For 13 films with (10-11) faces, work function and density of states near the Fermi level were computed with r2SCAN, using VASP, and are collected below. For the structures, a prior PBEsol relaxation was used.

| crystal | crystal structure | film | work function (eV) | DOS within 0.2 eV of the Fermi level (states/eV per atom) |
|---|---|---|---|---|
| PdIr(10-11) | R-3m | 4.7 Å | 5.2 | 1.290 |
| CrB2(10-11) | P6/mmm | 3.9 Å | 5.2 | 0.341 |
| Re(10-11) | hcp | 10.5 Å | 5.0 | 0.903 |
| Ta2NbC3(10-11) | P-62m | 7.5 Å | 4.8 | 0.310 |
| Zr2TiB6(10-11) | – | 13 Å, Ti at the surface | 4.7 | 0.223 |
| Ni3S2(10-11) | R32 | 12.0 Å | 4.6 | 0.482 |
| Zr2HfB6(10-11) | – | 13 Å, Hf at the surface | 4.3 | 0.192 |
| Li2Ag4Pd21(10-11) | – | 11 Å, Li at the surface | 4.3 | 1.241 |
| In3Au2Sn(10-11) | R-3m | 12.0 Å | 4.2 | 0.363 |
| Zr2Hf5B14(10-11) | – | 15 Å, Zr at the surface | 4.0 | 0.168 |
| CaSi2(10-11) | R-3m | 9.7 Å | 4.0 | 0.521 |
| Zr(10-11) | hcp | 12.1 Å | 3.9 | 1.304 |
| Ta2VN3(10-11) | P-62m | 9.6 Å | 3.8 | 0.360 |

Across these crystals, work function and density of states near the Fermi level do not follow each other in any evident way.